# Lattice parameter a and Debye temperature of crystals of space group P31m that contain selenium

All values in this table were calculated with MACE-MPA-0, using MACE 0.3.16. It covers the lattice parameter a and Debye temperature of 14 crystals of space group P31m that contain selenium.

```
crystal         a (Å)  elastic Debye temperature (K)
Zn3Be3TeSe3S2    6.71                          335.6
Zn3Be3Te2Se3S    6.86                          301.1
NaLi2Ga3Se3S3    6.36                          275.0
Zn2Be3CdTe3Se3   7.10                          271.9
ZnBe3Cd2Te3Se3   7.17                          256.6
Mg6TeSe5         7.48                          249.0
Na2LiGa3Se3S3    6.40                          241.4
Mg3Zn2CdSe6      7.31                          238.3
Zn6Cd6TeSe2S9    7.10                          238.2
Zn6Cd6Te2SeS9    7.15                          231.5
Mg3Cd3SeS5       7.21                          231.1
Zn6Te5Se         7.50                          217.3
Mg3Cd3Se5S       7.46                          213.2
Mg6Te5Se         7.87                          197.9
```

The lattice parameter a was largest for Mg6Te5Se (7.87 Å) and smallest for NaLi2Ga3Se3S3 (6.36 Å). Crystals with a larger lattice parameter a generally had a lower Debye temperature. The trend did not hold for Mg6TeSe5 compared with Zn6Cd6Te2SeS9. Although Mg6TeSe5 had the larger lattice parameter a (7.48 Å versus 7.15 Å), its Debye temperature (249.0 K) was higher than that of Zn6Cd6Te2SeS9 (231.5 K). Of the entries, 5 contain magnesium. Their mean lattice parameter a was 7.47 Å, against 6.93 Å for the others.